Calculated volume per atom, formation energy and density for crystals that contain tantalum

What follows is a table of volume per atom, formation energy and density for 9 crystals that contain tantalum, computed with PBEsol in VASP. Mean atomic masses are taken from the formulas rather than calculated.

<table>
<tr><th>crystal</th><th>volume per atom (Å³)</th><th>mean atomic mass (u)</th><th>formation energy (eV/atom)</th><th>density (g/cm³)</th></tr>
<tr><td>ZrHf6TaN8 (Fmm2)</td><td>11.26</td><td>90.9</td><td>−1.8591</td><td>13.412</td></tr>
<tr><td>Hf2Ta3N5 (Amm2)</td><td>11.01</td><td>97.0</td><td>−1.4239</td><td>14.623</td></tr>
<tr><td>Ta3CN2 (Ama2)</td><td>11.49</td><td>97.1</td><td>−1.0153</td><td>14.044</td></tr>
<tr><td>Zr3Ta5C8 (R-3m)</td><td>11.56</td><td>79.7</td><td>−0.8062</td><td>11.445</td></tr>
<tr><td>Pr2TaSbTe2 (P-4m2)</td><td>26.61</td><td>140.0</td><td>−0.6385</td><td>8.732</td></tr>
<tr><td>ZrTi2TaSi4 (Pmm2)</td><td>15.33</td><td>60.0</td><td>−0.5261</td><td>6.501</td></tr>
<tr><td>Ta3Ru3SiGe2 (P-6)</td><td>14.90</td><td>113.3</td><td>−0.4764</td><td>12.626</td></tr>
<tr><td>Ta3VSe10 (Amm2)</td><td>31.28</td><td>98.8</td><td>−0.2683</td><td>5.246</td></tr>
<tr><td>TaSbS5 (Cmcm)</td><td>34.23</td><td>66.1</td><td>−0.0395</td><td>3.209</td></tr>
</table>

Crystals with a higher formation energy mostly have a larger volume per atom as well, though not in every case. Compare Ta3Ru3SiGe2 with Pr2TaSbTe2: Ta3Ru3SiGe2 has the higher formation energy, −0.4764 eV/atom against −0.6385 eV/atom, while its volume per atom of 14.90 Å³ is smaller than the 26.61 Å³ of Pr2TaSbTe2. For the 3 entries that contain nitrogen, the mean formation energy comes to −1.4328 eV/atom. The remaining crystals average −0.4592 eV/atom. For ZrHf6TaN8 the formation energy is −1.8591 eV/atom, the lowest in the set, whereas TaSbS5 reaches −0.0395 eV/atom, the highest.